# Films with (110) faces that contain phosphorus: calculated band gap, ionisation energy and mean nearest-neighbour distance

The table below gives the band gap, ionisation energy and mean nearest-neighbour distance for 11 films with (110) faces that contain phosphorus. All values were obtained from r2SCAN calculations carried out in the unnamed plane-wave code.

```
crystal,crystal structure,film,band gap (eV),ionisation energy (eV),mean nearest-neighbour distance (Å)
YPO4(110),I4_1/amd,7.3 Å,5.307,7.62,1.67
CuP2(110),P2_1/c,3.5 Å,0.416,4.97,2.23
BeSnP2(110),–,"10 Å, P at the surface",0.712,5.42,2.24
Be5Sn5As4P6(110),–,"10 Å, As at the surface",0.566,5.12,2.25
In2PN(110),–,"8 Å, N at the surface",0.210,4.96,2.27
GaP(110),zinc blende,9.7 Å,1.253,5.56,2.34
AlGaInP3(110),C222_1,15.9 Å,0.911,5.20,2.38
Cd2Ge2As3P(110),–,"8 Å, P at the surface",0.885,5.33,2.42
InP(110),zinc blende,12.6 Å,1.436,5.42,2.53
Sr2ZnAsP(110),Cmc2_1,16.3 Å,1.041,2.75,2.65
In5Sb3P2(110),–,"12 Å, P at the surface",0.479,5.01,2.70
```

Of all entries, the band gap is largest for YPO4(110), at 5.307 eV, and smallest for In2PN(110), at 0.210 eV. The ionisation energy and the band gap are positively correlated: where the ionisation energy is higher, the band gap is usually larger too. For Be5Sn5As4P6(110) and Sr2ZnAsP(110) the trend is reversed: Be5Sn5As4P6(110) has the higher ionisation energy of the two (5.12 eV against 2.75 eV), while its band gap is smaller (0.566 eV against 1.041 eV).